# Calculated volume per atom, maximum zone-centre phonon frequency without LO shift and minimum optical phonon frequency of crystals of space group P6_3/mmc

For 10 crystals of space group P6_3/mmc, the table reports the volume per atom, maximum zone-centre phonon frequency without LO shift and minimum optical phonon frequency as calculated with CHGNet 0.3.0 in the chgnet package. The formula gives the mean atomic mass directly. It is not an outcome of the calculations.

```
crystal,mean atomic mass (u),volume per atom (Å³),"max. phonon at Γ, no LO shift (cm⁻¹)",min. optical phonon at Γ (cm⁻¹)
TaC,96.48,13.252,443.0,81
Si,28.09,20.336,410.3,148
InC,63.42,16.381,438.8,-113
Al,26.98,16.586,200.7,53
Ti2InC,55.64,15.342,467.6,42
TaMn2,96.94,13.114,202.7,23
Ca,40.08,42.204,129.3,38
ScAl3C3,23.13,11.729,704.9,57
LiNbS2,40.99,15.874,307.4,40
Mg,24.30,22.930,167.6,60
```

Of all entries, Ca has the largest volume per atom (42.204 Å³) and ScAl3C3 the smallest volume per atom (11.729 Å³). The table shows a tendency for the volume per atom to be smaller when the maximum zone-centre phonon frequency without LO shift is higher. One exception involves InC and TaMn2. The maximum zone-centre phonon frequency without LO shift of InC (438.8 cm⁻¹) exceeds that of TaMn2 (202.7 cm⁻¹), while its volume per atom (16.381 Å³) is larger than that of TaMn2 (13.114 Å³). Negative entries in this table stand for imaginary phonon frequencies. Where one appears, the structure is not stable in the form given.